For this exercise we take 11 crystals that contain palladium and tabulate their Fermi velocity and density of states near the Fermi level, values that were calculated with PBEsol using FLEUR.

```
crystal             mean Fermi velocity (×10⁵ m/s)  DOS within 0.2 eV of the Fermi level (states/eV per atom)
LiCdPd2 (Heusler)                             10.1                                                       0.19
LiAl2Pd (Heusler)                             10.7                                                       0.22
TiPd3 (I4/mmm)                                 3.5                                                       0.54
HfAlPd2 (Heusler)                              4.7                                                       0.58
GdPd (Cmcm)                                    4.3                                                       0.76
Co3Pd (Pmmm)                                   3.0                                                       1.00
MnFeNiPd (Pmmm)                                3.0                                                       1.10
FePd2Rh (Heusler)                              2.5                                                       1.37
Ni2PdPt (Pmmm)                                 2.5                                                       1.52
TaPd3 (Cu3Au type)                             2.1                                                       1.59
AuPd3 (Pmm2)                                   2.1                                                       1.72
```

The density of states near the Fermi level and the Fermi velocity tend to move in opposite directions: where the density of states near the Fermi level is higher, the Fermi velocity is usually lower. LiAl2Pd and LiCdPd2 go against this tendency. LiAl2Pd has the higher density of states near the Fermi level (0.22 states/eV per atom against 0.19 states/eV per atom), yet its Fermi velocity is higher: 10.7 ×10⁵ m/s against 10.1 ×10⁵ m/s. The density of states near the Fermi level is highest for AuPd3, at 1.72 states/eV per atom, and lowest for LiCdPd2, at 0.19 states/eV per atom.